Values of ionisation energy, band gap and electron affinity are given for 14 films that contain sodium. All were calculated with PBE in VASP. The crystal structures were relaxed beforehand with PBEsol.

```
crystal	crystal structure	film	ionisation energy (eV)	band gap (eV)	electron affinity (eV)
NaAgBrCl(11-20)	R3m	8.1 Å	5.56	2.40	3.160
NaAgO(110)	half-Heusler	3.9 Å	4.73	0.78	3.949
NaCl(001)	–	14 Å, Na at the surface	6.69	5.09	1.605
RbNaLi2O2(100)	Pmn2_1	3.4 Å	2.83	1.49	1.335
Na3SbSe4(001)	I-43m	14.8 Å	5.65	1.17	4.476
NaLiCl2(110)	P4/mmm	8.1 Å	6.73	5.34	1.392
NaBiS2(11-20)	R-3m	4.0 Å	4.83	2.33	2.502
Na3LiS4(11-20)	P-6m2	10.8 Å	4.20	1.17	3.027
BaNaP(10-10)	P-62m	13.6 Å	2.37	0.58	1.783
NaLiS2(010)	C2/m	6.9 Å	4.52	0.94	3.573
NaLaCd4P4(100)	P2/m	7.0 Å	4.26	1.06	3.201
Na2HCl(11-20)	R-3m	3.7 Å	4.87	3.47	1.396
Na2CdCl4(010)	Pbam	11.8 Å	7.05	3.95	3.105
K2Na3Cl5(001)	–	14 Å, K at the surface	5.54	4.70	0.840
```

The table shows a tendency for the ionisation energy to be higher in crystals whose band gap is larger. Against the trend, RbNaLi2O2(100), although its band gap (1.49 eV) is larger than that of NaAgO(110) (0.78 eV), has an ionisation energy of 2.83 eV, which is lower than the 4.73 eV of NaAgO(110). The ionisation energy is highest for Na2CdCl4(010) (7.05 eV) and lowest for BaNaP(10-10) (2.37 eV).